Table of density of states near the Fermi level, layer spacing and maximum atomic spin moment for sheets that contain cobalt

Listed here are 7 sheets that contain cobalt, each with its density of states near the Fermi level, layer spacing and maximum atomic spin moment as calculated in VASP at the rev-vdW-DF2 level.

```
crystal	form	DOS within 0.2 eV of the Fermi level (states/eV per atom)	layer spacing (Å)	max. spin moment of an atom (μB)
CoBi2Se4	2 layers	0.355	12.613	0.869
CoNiI4	2 layers	0.693	6.437	1.124
CoO2	3 layers	0.862	4.224	0.631
CoI2	parallel, I over a deeper I	0.873	6.285	0.899
CoSb2Te4	2 layers	0.485	13.440	0.823
CoSnCl6	2 layers	0.822	5.844	2.463
CoH2O2	3 layers	0.895	4.623	2.611
```

Sorting the table by density of states near the Fermi level shows the layer spacing mostly falling, so crystals with a higher density of states near the Fermi level usually have a smaller layer spacing. CoI2 and CoO2 break the pattern: CoI2 has the higher density of states near the Fermi level of the two (0.873 states/eV per atom versus 0.862 states/eV per atom), and still its layer spacing (6.285 Å) is larger than that of CoO2 (4.224 Å).